# Density of states near the Fermi level and change in volume per atom in a set of point defects in crystals that contain cobalt

This section reports calculated values of the density of states near the Fermi level and change in volume per atom for 9 point defects in crystals that contain cobalt. All calculations were carried out in CP2K at the PBEsol level.

```
crystal     crystal structure                                                             defect  DOS within 0.4 eV of the Fermi level (states/eV per atom)  change in volume (%)
Co                        fcc                                                           12.5% Hf                                                       1.12                 9.152
CoRu2Mo                P4/mmm                                                             25% Ti                                                       0.94                −0.172
TaCo2Rh                P4/mmm                                                           12.5% Ni                                                       0.91                −0.835
LiCoAs                 P4/nmm                                                             25% Ga                                                       0.63                 1.301
Al2CoRu                  R-3m                                                           6.25% Sn                                                       0.62                 2.056
CoSn2                  I4/mcm                                                           6.25% Sb                                                       0.61                 0.104
Co3NiSi8                 Pmmm                                         Fe-doped, cell of 24 atoms                                                       0.32                 0.259
Co2NiPtSi4                 Pm                                                           6.25% Al                                                       0.30                 0.509
CoSi2                    R-3m  Au-doped, −1% biaxial strain in the (111) plane, cell of 24 atoms                                                       0.29                 2.456
```

Within this set, the density of states near the Fermi level shows no evident dependence on the change in volume per atom.